## Densities of states near the Fermi level computed for a set of crystals with the rock-salt structure that contain carbon

Below are calculated densities of states near the Fermi level for 6 crystals with the rock-salt structure that contain carbon. The method throughout is PW91, and the code is FLEUR. We did not relax the structures again here. They come from an earlier relaxation with PBEsol. The mean atomic mass is not a calculated result. It follows directly from the formula.

| crystal | mean atomic mass (u) | DOS within 0.2 eV of the Fermi level (states/eV per atom) |
|---|---|---|
| HfC | 95.25 | 0.1 |
| TaC | 96.48 | 0.3 |
| NbC | 52.46 | 0.4 |
| TiC | 29.94 | 0.1 |
| ZrC | 51.62 | 0.2 |
| VC | 31.48 | 0.6 |

Do not look for a trend between the mean atomic mass and the density of states near the Fermi level here, because the table does not show one.